## Maximum gap near the Fermi level, change in volume per atom, maximum atomic spin moment and substitution energy of silicon-doped crystals: calculated values

Calculations with PBEsol in VASP 6.6.1 gave the maximum gap near the Fermi level, change in volume per atom, maximum atomic spin moment and substitution energy of 14 silicon-doped crystals, which the table reports.

```
crystal  crystal structure                      defect  max. gap near the Fermi level (eV)  change in volume (%)  max. spin moment of an atom (μB)  substitution energy (eV)
BPO4                   I-4  Si-doped, cell of 30 atoms                                 6.9                   2.9                              0.17                      1.39
LiBO2                I-42d  Si-doped, cell of 32 atoms                                 6.3                   6.4                              0.11                      4.24
Al2O3                 R-3c  Si-doped, cell of 40 atoms                                 4.6                   1.3                              0.35                      5.03
ZnN2O6                Pa-3  Si-doped, cell of 36 atoms                                 3.0                   4.2                              0.11                     -3.56
CdAs2O6              P-31m  Si-doped, cell of 27 atoms                                 2.3                  -1.5                              0.09                     -2.39
MoPO5                 P4/n  Si-doped, cell of 28 atoms                                 2.2                   2.3                              0.61                     -1.45
BiVO4             I4_1/amd  Si-doped, cell of 36 atoms                                 2.1                  -2.0                              0.83                     -0.32
MgAl2O4                R3m  Si-doped, cell of 28 atoms                                 1.9                   2.3                              0.29                      3.82
Al5GaN6               P31m  Si-doped, cell of 36 atoms                                 1.4                   4.8                              0.21                      7.72
TaAlO4                Cmmm  Si-doped, cell of 24 atoms                                 1.2                  -1.8                              0.30                      1.37
La2O3                P-3m1  Si-doped, cell of 30 atoms                                 1.0                   4.7                              0.45                      8.52
Li3SbS3                R-3  Si-doped, cell of 28 atoms                                 0.9                  -0.5                              0.25                      0.44
Ag3AsS3                R3c  Si-doped, cell of 28 atoms                                 0.6                  -1.8                              0.11                      0.03
SrMg2N2               P4mm  Si-doped, cell of 40 atoms                                 0.4                   3.4                              0.16                      2.27
```

Si-doped BiVO4 shows the largest maximum atomic spin moment in the table, 0.83 μB. The smallest maximum atomic spin moment, 0.09 μB, belongs to Si-doped CdAs2O6. Within this table, knowing the substitution energy of a crystal does not indicate its maximum atomic spin moment. Defect energies are given for neutral defects, with atoms exchanged with the pure elements.